**Computed density and mean nearest-neighbour distance for a set of crystals that contain selenium**

The following table reports calculated density and mean nearest-neighbour distance for 13 crystals that contain selenium. The calculations were made with PBE, and VASP was used throughout. Unlike the other columns, the mean atomic mass requires no calculation, being fixed by the formula.

```
crystal            mean atomic mass (u)  density (g/cm³)  mean nearest-neighbour distance (Å)
GeSe2O6 (P2_1/c)                  36.29            4.055                                1.764
MoSe2O9 (Cmmm)                    33.16            4.059                                1.841
Co2SeC (Pmn2_1)                   52.21            7.204                                2.002
Zn2Hg2TeSeS2 (Pm)                100.33            6.242                                2.469
Mg5SeS4 (R3m)                     32.87            2.295                                2.474
Pt6TeSe5 (R32)                   141.08           11.765                                2.593
Tl3AsSe2S (Cm)                   125.44            6.697                                2.642
Cd5Se4S (I-4m2)                   91.00            5.205                                2.653
HgCdSe2 (P3m1)                   117.74            6.434                                2.698
Hg3Te2Se (P3m1)                  155.99            7.438                                2.796
Cd7Se5S2 (Immm)                   88.99            6.452                                2.804
CsKSe3 (Cmc2_1)                   81.78            3.741                                2.845
Bi8Se3S (P3m1)                   161.73            8.547                                3.027
```

The mean atomic mass generally increases with the density. Where the density is higher, the mean atomic mass is for the most part higher too. Compare Co2SeC and Zn2Hg2TeSeS2: the density is higher for Co2SeC (7.204 g/cm³ against 6.242 g/cm³), whereas the mean atomic mass of Co2SeC is lower (52.21 u against 100.33 u). This does not follow the tendency. Despite having heavier atoms, Zn2Hg2TeSeS2 has the lower density. Its volume per atom is 26.7 Å³, against 12.0 Å³ for Co2SeC, and this accounts for the difference.